The table below gives the Fermi velocity and density of states near the Fermi level of 8 crystals of two elements, calculated with LDA (VWN) in FLEUR. The calculations used crystal structures that had previously been relaxed with PBEsol. The column for mean atomic mass requires no calculation, since it follows from the formula.

| crystal | structure | mean atomic mass (u) | mean Fermi velocity (×10⁵ m/s) | DOS within 0.2 eV of the Fermi level (states/eV per atom) |
|---|---|---|---|---|
| Si3C | R3m | 24.07 | 8.201 | 0.2 |
| In2F | CdI2 type | 82.88 | 10.716 | 0.3 |
| CuAu2 | P-3m1 | 152.50 | 11.495 | 0.3 |
| SrCd | CsCl type | 100.02 | 5.785 | 0.7 |
| AgMo | WC type | 101.91 | 5.995 | 0.7 |
| TiCu | R-3m | 55.71 | 3.420 | 1.1 |
| CoCu | WC type | 61.24 | 2.867 | 1.1 |
| CoRu | P4/mmm | 80.00 | 3.926 | 1.5 |

The density of states near the Fermi level and the Fermi velocity tend to move in opposite directions: crystals with a higher density of states near the Fermi level mostly show a lower Fermi velocity. This does not hold for CuAu2 and Si3C. The density of states near the Fermi level of CuAu2 is higher, at 0.3 states/eV per atom against 0.2 states/eV per atom, but its Fermi velocity is higher, at 11.495 ×10⁵ m/s against 8.201 ×10⁵ m/s. Of the crystals in the table, CoRu has the highest density of states near the Fermi level, at 1.5 states/eV per atom, and Si3C has the lowest density of states near the Fermi level, at 0.2 states/eV per atom.